# A table of mean nearest-neighbour distance, minimum direct gap, formation energy and density for crystals of three elements

Here we look at 17 crystals of three elements. Their mean nearest-neighbour distance, minimum direct gap, formation energy and density, given in the table, come from calculations with r2SCAN carried out in the unnamed plane-wave code.

| crystal | structure | mean nearest-neighbour distance (Å) | minimum direct gap (eV) | formation energy (eV/atom) | density (g/cm³) |
|---|---|---|---|---|---|
| MgZnSe2 | R3m | 2.4836 | 2.232 | -1.139 | 4.2 |
| MgTiF6 | R-3 | 1.8821 | 5.191 | -3.765 | 2.7 |
| CsIBr2 | R-3m | 2.9876 | 2.418 | -1.275 | 4.3 |
| YSc4N5 | R-3m | 2.2810 | 1.166 | -2.114 | 4.7 |
| VAgS3 | R3c | 2.2440 | 0.445 | -0.521 | 4.5 |
| HfSnO4 | I4_1/amd | 1.9611 | 3.189 | -2.556 | 7.7 |
| TaAlO4 | P2/c | 1.8977 | 4.466 | -3.200 | 7.5 |
| TlGeI3 | Cmcm | 3.1054 | 2.019 | -0.624 | 5.9 |
| WTeO6 | Pmma | 1.8861 | 0.799 | -1.533 | 6.3 |
| Ga3SbAs2 | Pm | 2.4804 | 0.225 | -0.353 | 5.4 |
| Zr3SiO8 | Pmmm | 2.0466 | 1.915 | -3.095 | 5.8 |
| MgZn2N2 | P-3m1 | 2.0821 | 0.691 | -0.321 | 5.6 |
| TaAgS3 | R3c | 2.3507 | 1.190 | -0.716 | 6.3 |
| Sr3P2O8 | R-3m | 1.7589 | 6.613 | -3.167 | 4.5 |
| TaVO5 | I4mm | 1.7967 | 0.449 | -2.564 | 4.4 |
| Zr4TiO10 | Immm | 2.1512 | 2.283 | -3.540 | 6.0 |
| Ti2Sn3O10 | Cmm2 | 1.9850 | 2.341 | -2.423 | 5.9 |

The minimum direct gap is largest for Sr3P2O8, at 6.613 eV, and smallest for Ga3SbAs2, at 0.225 eV. There is a general tendency for the formation energy to be lower in crystals whose minimum direct gap is larger, even if not every pair follows it. MgZnSe2 and TaVO5 go against this tendency. MgZnSe2 has the larger minimum direct gap (2.232 eV against 0.449 eV), yet its formation energy is higher: -1.139 eV/atom against -2.564 eV/atom. The crystals VAgS3 and TaVO5 have nearly the same minimum direct gap, 0.445 eV and 0.449 eV, yet their formation energy differs clearly: -0.521 eV/atom against -2.564 eV/atom.